In this section we look at 6 crystals with the rock-salt structure, whose density of states near the Fermi level, volume per atom and Fermi velocity were calculated with PBE+D3 in GPAW 26.7.0 and are given in the table below.

\begin{tabular}{lrrr}
\hline
crystal & DOS within 0.2 eV of the Fermi level (states/eV per atom) & volume per atom (Å³) & mean Fermi velocity (×10⁵ m/s) \\
\hline
CdTe & 0.4 & 27.497 & 5.61 \\
InTe & 0.5 & 30.052 & 9.64 \\
InS & 0.5 & 22.291 & 7.70 \\
InSe & 0.5 & 25.116 & 8.45 \\
CeC & 0.8 & 17.101 & 2.83 \\
CeN & 1.4 & 15.791 & 2.12 \\
\hline
\end{tabular}

- In most cases, a crystal with a higher Fermi velocity also has a larger volume per atom, though this should be read as a tendency rather than a strict rule.
- The tendency does not hold for InS and CdTe. With a higher Fermi velocity (7.70 ×10⁵ m/s against 5.61 ×10⁵ m/s), InS still has a smaller volume per atom (22.291 Å³ against 27.497 Å³).
- The volume per atom is largest for InTe, where it reaches 30.052 Å³, and smallest for CeN, where it comes to 15.791 Å³.